# A table of Debye temperature and lattice parameter c for crystals of space group C2 that contain nitrogen

Here we summarize PET-OMAD-S+D3(BJ) calculations in UPET of the Debye temperature and lattice parameter c for 7 crystals of space group C2 that contain nitrogen.

| crystal | elastic Debye temperature (K) | c (Å) |
|---|---|---|
| MgZn5Al4N8 | 400.0 | 5.3672 |
| Al3InAs2N2 | 435.8 | 5.2042 |
| Al2Ga4P5N | 450.2 | 5.2427 |
| Hf3Si3N8 | 472.0 | 6.5509 |
| Zr3Si3N8 | 553.7 | 6.6297 |
| Al2Ga4PN5 | 594.1 | 4.6155 |
| Mg3Zn3Al4N8 | 610.8 | 5.4741 |

In this table there is no clear relation between the lattice parameter c and the Debye temperature. In this table, Mg3Zn3Al4N8 has the highest Debye temperature, at 610.8 K, and MgZn5Al4N8 the lowest, at 400.0 K.